Lattice thermal conductivity at 300 K, linear thermal expansion coefficient at 300 K and estimated Vickers hardness across crystals of space group P-43m

The lattice thermal conductivity at 300 K, linear thermal expansion coefficient at 300 K and estimated Vickers hardness in this table come from PET-OMAD-S calculations in UPET and cover 15 crystals of space group P-43m.

| crystal | lattice thermal conductivity at 300 K (W/(m K)) | linear thermal expansion at 300 K (×10⁻⁶/K) | estimated Vickers hardness (GPa) |
|---|---|---|---|
| In4Sb3P | 7.8 | 5.82 | 2.98 |
| In4As3P | 24.1 | 5.45 | 4.05 |
| GaIn3As4 | 13.0 | 5.09 | 4.07 |
| In4SbP3 | 16.8 | 6.47 | 4.18 |
| In4AsP3 | 39.9 | 4.64 | 4.53 |
| AlIn3P4 | 31.0 | 3.70 | 4.82 |
| GaIn3P4 | 41.7 | 4.26 | 4.86 |
| Ga3InAs4 | 16.7 | 6.16 | 4.91 |
| Al3InP4 | 26.1 | 3.31 | 5.66 |
| Ga3InP4 | 48.4 | 4.91 | 5.87 |
| Al3BAs4 | 59.8 | 4.50 | 6.40 |
| AlB3As4 | 87.4 | 4.18 | 10.73 |
| Si4GeC3 | 69.0 | 1.95 | 15.83 |
| InB3N4 | 16.4 | 4.86 | 23.64 |
| AlB3N4 | 133.6 | 2.78 | 34.45 |

Crystals with a higher lattice thermal conductivity at 300 K mostly have a higher estimated Vickers hardness as well, though not in every case. One case against the trend: for GaIn3P4 the lattice thermal conductivity at 300 K is 41.7 W/(m K) and the estimated Vickers hardness is 4.86 GPa, for InB3N4 the lattice thermal conductivity at 300 K is 16.4 W/(m K) and the estimated Vickers hardness is 23.64 GPa. The higher lattice thermal conductivity at 300 K here comes with the lower estimated Vickers hardness.

Of the entries, 4 contain boron. Their mean estimated Vickers hardness is 18.80 GPa, while the other crystals come to 5.61 GPa. Estimated Vickers hardness ranges from 2.98 GPa for In4Sb3P up to 34.45 GPa for AlB3N4. The lattice thermal conductivity at 300 K hardly separates Ga3InAs4 (16.7 W/(m K)) from InB3N4 (16.4 W/(m K)). The estimated Vickers hardness does: 4.91 GPa against 23.64 GPa.